### Crystals of space group P3m1: calculated elastic constant C44 and formation energy

The table below lists the elastic constant C44 and formation energy of 20 crystals of space group P3m1, all calculated with PET-OMat-S in UPET 0.3.1.

```json
[
  {"crystal": "NbVN", "C44 (GPa)": 64.45, "formation energy (eV/atom)": -0.8312},
  {"crystal": "ScIn2N3", "C44 (GPa)": 49.95, "formation energy (eV/atom)": -0.5447},
  {"crystal": "Al5GaAs3N3", "C44 (GPa)": 44.98, "formation energy (eV/atom)": -0.4681},
  {"crystal": "BeCd5Te4Se2", "C44 (GPa)": 14.02, "formation energy (eV/atom)": -0.4511},
  {"crystal": "ZnCdHg2S4", "C44 (GPa)": 17.08, "formation energy (eV/atom)": -0.4005},
  {"crystal": "Ta3NbC2N2", "C44 (GPa)": 33.24, "formation energy (eV/atom)": -0.3967},
  {"crystal": "Al2GaSbAs2", "C44 (GPa)": 29.20, "formation energy (eV/atom)": -0.2967},
  {"crystal": "Pt2RuMo3Si3", "C44 (GPa)": 21.86, "formation energy (eV/atom)": -0.1210},
  {"crystal": "AlGa2InSb4", "C44 (GPa)": 20.31, "formation energy (eV/atom)": -0.1165},
  {"crystal": "NbSi2C3", "C44 (GPa)": 70.77, "formation energy (eV/atom)": 0.0226},
  {"crystal": "In3AsPN", "C44 (GPa)": 24.98, "formation energy (eV/atom)": 0.0271},
  {"crystal": "MnCoNi2", "C44 (GPa)": 71.62, "formation energy (eV/atom)": 0.0291},
  {"crystal": "CoNi4Cu2Pt", "C44 (GPa)": 52.97, "formation energy (eV/atom)": 0.0590},
  {"crystal": "Ge15Pb", "C44 (GPa)": 29.80, "formation energy (eV/atom)": 0.0598},
  {"crystal": "Co3IrRu3", "C44 (GPa)": 108.88, "formation energy (eV/atom)": 0.0811},
  {"crystal": "Ni2RhRu", "C44 (GPa)": 73.22, "formation energy (eV/atom)": 0.1011},
  {"crystal": "Si2Ge3Sn3", "C44 (GPa)": 24.92, "formation energy (eV/atom)": 0.1368},
  {"crystal": "NiAg2Sn", "C44 (GPa)": 19.59, "formation energy (eV/atom)": 0.1371},
  {"crystal": "KNaSi7", "C44 (GPa)": 20.08, "formation energy (eV/atom)": 0.2339},
  {"crystal": "Si3Ge5Pb3C", "C44 (GPa)": 26.33, "formation energy (eV/atom)": 0.4346}
]
```

In this set, no crystal exceeds Co3IrRu3 in elastic constant C44 (108.88 GPa), and none falls below BeCd5Te4Se2 (14.02 GPa). No clear connection between the elastic constant C44 and the formation energy emerges from these data.